Table: formation energy and net spin moment per atom of crystals of two elements

For 9 crystals of two elements, the table lists formation energy and net spin moment per atom. These are calculated values, obtained with PBEsol in the unnamed plane-wave code. Unlike the other values, the mean atomic mass does not depend on the calculations, only on the formula.

```
crystal  structure  formation energy (eV/atom)  net moment per atom (μB)  mean atomic mass (u)
Fe3S4        F-43m                       −0.52                       0.4                    42
NiCl     rock salt                        0.01                       0.5                    47
AlNi3     P6_3/mmc                       −0.43                       0.1                    51
Co6Ru         C2/m                        0.10                       1.1                    65
CoRu          P3m1                        0.13                       0.5                    80
FePd     CsCl type                        0.11                       1.7                    81
GdFe3         R-3m                        0.00                       2.9                    81
TiIn2       P4/mmm                       −0.08                       0.2                    93
TiAu     CsCl type                       −0.35                       0.4                   122
```

The table suggests that the net spin moment per atom tends to be larger in crystals whose formation energy is higher, at least as a rule. Take CoRu and GdFe3, which do not fit: the formation energy of CoRu is higher (0.13 eV/atom, against 0.00 eV/atom for GdFe3), whilst its net spin moment per atom is smaller (0.5 μB, against 2.9 μB).